I run LDA calculations in SIESTA for 7 sheets that contain niobium, and the table shows the resulting work function and density of states near the Fermi level. The structures come from an earlier relaxation with PBE+D3(BJ), not with the method used here.

\begin{tabular}{lrrr}
\hline
crystal & form & work function (eV) & DOS within 0.2 eV of the Fermi level (states/eV per atom) \\
\hline
NbSbTe4 & 2 layers & 4.678 & 0.54 \\
Nb2PdS6 & single layer & 5.734 & 0.17 \\
NbW2Se3S3 & 2 layers & 5.767 & 0.40 \\
Nb2CS2 & 2 layers & 5.768 & 0.26 \\
NbWSe3S & single layer & 5.880 & 0.67 \\
NbMoSe4 & 3 layers & 5.925 & 0.65 \\
NbS2 & 5 layers & 6.325 & 0.87 \\
\hline
\end{tabular}

The density of states near the Fermi level is highest for NbS2, at 0.87 states/eV per atom, and lowest for Nb2PdS6, at 0.17 states/eV per atom. On the whole, the work function rises with the density of states near the Fermi level: where the density of states near the Fermi level is higher, the work function tends to be larger too. Against this tendency, NbSbTe4 has a higher density of states near the Fermi level than Nb2CS2 (0.54 states/eV per atom against 0.26 states/eV per atom) and yet a smaller work function (4.678 eV against 5.768 eV).